Computed work function and net spin moment per atom for a set of films that contain iron

Using SIESTA at the optB88-vdW level, we have calculated the work function and net spin moment per atom of 12 films that contain iron. The results are collected in the table below. All structures had been optimised with PBEsol before the present calculations.

\begin{tabular}{lrrrr}
\hline
crystal & crystal structure & film & work function (eV) & net moment per atom (μB) \\
\hline
FeNi(11-20) & WC type & 7.4 Å & 4.0 & 1.69 \\
MnFeNiPd(110) & P4mm & 7.6 Å & 4.4 & 1.91 \\
Fe3Sn(0001) & – & 8 Å, Sn at the surface & 4.5 & 1.71 \\
ZrFe2Si2(100) & I4/mmm & 5.7 Å & 4.5 & 0.28 \\
Fe6GeSn(0001) & – & 8 Å, Ge at the surface & 4.5 & 1.71 \\
FeTe2(001) & Pnnm & 9.6 Å & 4.6 & 0.27 \\
Mn3FeTe4(10-10) & P-3m1 & 10.6 Å & 4.7 & 1.58 \\
Fe2CoPd(001) & Cmcm & 6.1 Å & 4.7 & 2.00 \\
Mn2Fe3(010) & Fmmm & 7.8 Å & 4.7 & 1.81 \\
Fe2NiPt(110) & Pmmm & 4.2 Å & 4.8 & 1.79 \\
FeNi2(001) & P2/m & 18.1 Å & 4.9 & 1.32 \\
FeNiPt2(110) & Pmmm & 4.3 Å & 5.2 & 1.15 \\
\hline
\end{tabular}

Comparison of the work function with the net spin moment per atom reveals no consistent trend across these crystals.